For 19 crystals that contain chromium, the table gives elastic constant C44, elastic constant C11, elastic constant C13 and longitudinal speed of sound as calculated with PET-OMat-S in UPET.

```
crystal      structure  C44 (GPa)  C11 (GPa)  C13 (GPa)  longitudinal speed of sound (km/s)
CrWP2             P3m1        198      287.4      162.9                               6.373
Ta2CrMoP4         P3m1        173      282.6      145.7                               6.284
Hf2CrN3          P-3m1        168      460.6      170.7                               6.116
CrW2MoN4          P3m1        165      531.5      160.9                               6.710
TaCr4C5           R-3m        165      394.8      162.5                               7.077
CrMoC2            R-3m        159      436.8      180.6                               7.587
CrFe4SiB2       I4/mcm        131      367.2      130.8                               7.165
NbCrAlC         P6_3mc        123      289.0      101.1                               7.124
Cr2AsP           P-6m2        118       79.2       61.7                               4.729
CrAlMoC         P6_3mc        116      303.3      124.8                               7.074
Ti3Cr3Al2C4       P3m1        112      315.5      101.1                               8.020
TiCrWN3           P3m1        104      416.9      225.5                               6.476
Cr4N3           I4/mmm         81      423.8       33.1                               6.916
LaMnCrGe2        I-4m2         66      130.3       55.3                               4.622
Cr3Sn         P6_3/mmc         61      218.5       93.0                               5.304
Ti3CrMoN5         I4mm         52      439.3      150.3                               8.041
Cr2Te3             R-3         32       70.8       19.5                               3.281
CrH2          fluorite         21      200.2      135.0                               6.186
Na3CrI6          P-31c          5       19.2        8.4                               2.197
```

At the top of the range, Ti3CrMoN5 reaches a longitudinal speed of sound of 8.041 km/s. At the bottom stands Na3CrI6 with 2.197 km/s. In most cases, the elastic constant C11 is higher where the longitudinal speed of sound is higher. NbCrAlC runs against this: its longitudinal speed of sound is higher than that of Hf2CrN3 (7.124 km/s against 6.116 km/s), yet its elastic constant C11, 289.0 GPa, is lower than the 460.6 GPa of Hf2CrN3. For Hf2CrN3 and CrH2, similar values of longitudinal speed of sound, 6.116 km/s and 6.186 km/s, come with distinct values of elastic constant C11, 460.6 GPa and 200.2 GPa. For the 5 crystals that contain carbon, the mean longitudinal speed of sound comes to 7.376 km/s. The other crystals give a mean of 5.743 km/s.